**Table of surface energy and mean nearest-neighbour distance for films with (11-20) faces that contain nitrogen**

The following table holds calculated surface energy and mean nearest-neighbour distance for 13 films with (11-20) faces that contain nitrogen. The calculations used PET-MAD-S 1.6 and were run in UPET.

```
crystal           crystal structure   film  surface energy (J/m²)  mean nearest-neighbour distance (Å)
GaBSbN(11-20)                  P3m1  6.9 Å                    0.2                                 1.78
InBSbN(11-20)                   R3m  9.0 Å                    0.6                                 1.84
InBAsN(11-20)                   R3m  3.5 Å                    0.6                                 1.73
Ca2N(11-20)                    R-3m  3.6 Å                    0.7                                 2.19
AlGaIn2N4(11-20)                R3m  8.3 Å                    1.5                                 1.96
ScAlN2(11-20)                 P-6m2  7.0 Å                    1.5                                 1.96
Sc2AlGaN4(11-20)               P3m1  5.0 Å                    1.7                                 1.92
Ru2N(11-20)                    R-3m  4.1 Å                    1.9                                 1.84
HfWN2(11-20)                  P-6m2  8.8 Å                    2.7                                 2.12
TaNbN(11-20)                   P3m1  6.2 Å                    2.8                                 2.09
Hf2Ti2CN3(11-20)               R-3m  7.8 Å                    3.2                                 2.09
Zr2CN(11-20)                   R-3m  9.8 Å                    3.2                                 2.21
TiNbCN(11-20)                   R3m  4.6 Å                    3.3                                 2.09
```

Of the crystals in the table, TiNbCN(11-20) has the highest surface energy, 3.3 J/m², and GaBSbN(11-20) the lowest surface energy, 0.2 J/m². On the whole, a larger mean nearest-neighbour distance goes with a higher surface energy. The tendency does not hold for Ca2N(11-20) and Ru2N(11-20). Although Ca2N(11-20) has a larger mean nearest-neighbour distance (2.19 Å, compared with 1.84 Å), its surface energy is lower: 0.7 J/m² against 1.9 J/m². Averaged over the 3 crystals that contain carbon, the surface energy is 3.2 J/m². Over the remaining crystals it is 1.4 J/m².